# Calculated birefringence, band gap and electronic permittivity for crystals that contain oxygen

The following data cover 12 crystals that contain oxygen. For each, the table gives the birefringence, band gap and electronic permittivity, calculated with LDA in Quantum ESPRESSO 7.5. All structures were first relaxed with r2SCAN. Only then were the listed properties calculated, with a different method. With LDA, calculated band gaps tend to come out smaller than measured band gaps.

```
crystal                    birefringence, extraordinary less ordinary index  band gap (eV)  electronic relative permittivity
MgO (wurtzite)                                                        0.029          3.470                              3.04
AlPO4 (I-4)                                                           0.004          5.685                              2.17
BaZrO3 (cubic perovskite)                                             0.000          3.101                              4.92
KTaO3 (cubic perovskite)                                              0.000          2.067                              5.52
ZnO2 (Pa-3)                                                           0.000          2.194                              4.23
Y2O3 (P-3m1)                                                         -0.045          4.069                              4.47
HfPbO3 (R3m)                                                         -0.047          2.999                              5.78
Sr2TiO4 (I4/mmm)                                                     -0.075          1.956                              5.03
ZrHfO4 (P-4m2)                                                       -0.130          4.213                              5.28
BaTiO3 (P4mm)                                                        -0.185          1.768                              6.07
KNbO3 (P4mm)                                                         -0.266          1.534                              5.63
CsNbO3 (P4mm)                                                        -0.301          1.576                              4.27
```

As a rule, crystals with a higher birefringence also have a larger band gap, though the tendency is not strict. One exception is KTaO3. Its birefringence is higher than that of ZrHfO4 (0.000 against -0.130), yet its band gap is smaller (2.067 eV against 4.213 eV).